This table covers 11 crystals of space group P4/mmm. Its columns hold the elastic constant C44 and elastic constant C13, which we obtain from PBEsol calculations in VASP.

```
crystal   C44 (GPa)  C13 (GPa)
LiSb              6       19.9
CsGeI2Cl         12       11.2
GaTlAs2          18       48.3
HfTaGe2          30       40.2
CaCuO2           39       34.4
AuPd2Sn          53      154.6
AlCu2Mo3        119      170.3
GaInN2          146      140.1
TaCrC2          151      101.9
HfMoC2          171      118.1
HfTa3C4         182      137.1
```

We find the highest elastic constant C44 for HfTa3C4, at 182 GPa, and the lowest elastic constant C44 for LiSb, at 6 GPa. The elastic constant C44 and the elastic constant C13 mostly go up together in this table. The tendency fails for TaCrC2 against AuPd2Sn: the elastic constant C44 of TaCrC2 is higher (151 GPa versus 53 GPa), and still its elastic constant C13 is lower (101.9 GPa versus 154.6 GPa). The 3 crystals that contain carbon have a mean elastic constant C44 of 168 GPa, while the others average 53 GPa.